Computed electron affinity, surface energy and band gap of films with (11-20) faces

VASP 6.6.1 was used to compute the electron affinity, surface energy and band gap of 16 films with (11-20) faces with PBE. The table collects the results.

| crystal | crystal structure | film | electron affinity (eV) | surface energy (J/m²) | band gap (eV) |
|---|---|---|---|---|---|
| CdS(11-20) | wurtzite | 8.4 Å | 4.282 | 0.31 | 1.847 |
| Al2PN(11-20) | P3m1 | 12.2 Å | 4.170 | 0.13 | 0.769 |
| Zn5Se4S(11-20) | R3m | 8.0 Å | 3.853 | 0.31 | 1.942 |
| Ga2AsP(11-20) | P3m1 | 7.9 Å | 3.792 | 0.53 | 1.551 |
| CaZn2Sb2(11-20) | P-3m1 | 6.7 Å | 3.538 | 0.47 | 0.530 |
| GaCuAsBr(11-20) | R3m | 4.1 Å | 3.497 | 0.25 | 1.775 |
| CaTiTeO2(11-20) | P3m1 | 7.3 Å | 3.313 | 0.24 | 0.828 |
| Li2HfF6(11-20) | P-31m | 7.5 Å | 3.129 | 0.84 | 4.492 |
| Y3In2N5(11-20) | R-3m | 3.4 Å | 3.041 | 1.41 | 0.593 |
| HfSiC2(11-20) | R3m | 8.3 Å | 3.033 | 1.46 | 0.736 |
| MgScGaO4(11-20) | R3m | 5.0 Å | 2.691 | 1.21 | 2.952 |
| NaS(11-20) | P6_3/mmc | 9.0 Å | 2.667 | 0.38 | 1.409 |
| KGdSeO(11-20) | R3m | 7.7 Å | 2.451 | 0.21 | 1.929 |
| Li4IN(11-20) | R-3m | 3.9 Å | 2.137 | 0.14 | 1.373 |
| Ca2ClF3(11-20) | R3m | 5.9 Å | 1.574 | 0.50 | 4.982 |
| Cs2PdC2(11-20) | P-3m1 | 5.8 Å | 0.719 | 0.14 | 0.793 |

The surface energy ranges from 0.13 J/m² for Al2PN(11-20) up to 1.46 J/m² for HfSiC2(11-20). Knowing the band gap of a crystal in this table tells you little about its surface energy.